Crystals of space group P2/m that contain nickel compared by lattice parameter a and net spin moment per atom

The table lists the lattice parameter a and net spin moment per atom of 7 crystals of space group P2/m that contain nickel, which we calculate with LDA in SIESTA 5.4.2.

| crystal | a (Å) | net moment per atom (μB) |
|---|---|---|
| Co4NiCu2Ru | 4.2989 | 0.74 |
| CoNi2Pt | 4.3241 | 0.78 |
| CoNi2Pd | 4.3178 | 0.82 |
| FeNiPd2 | 4.4468 | 1.07 |
| Fe2NiIr | 4.2820 | 1.08 |
| Fe2CoNi | 4.2375 | 1.39 |
| FeCo2Ni | 4.2076 | 1.51 |

The lattice parameter a ranges from 4.2076 Å for FeCo2Ni to 4.4468 Å for FeNiPd2. The data show a broad trend in which the net spin moment per atom is smaller where the lattice parameter a is larger. FeNiPd2 departs from this trend: its lattice parameter a is larger than that of Co4NiCu2Ru (4.4468 Å against 4.2989 Å), yet its net spin moment per atom is larger (1.07 μB against 0.74 μB).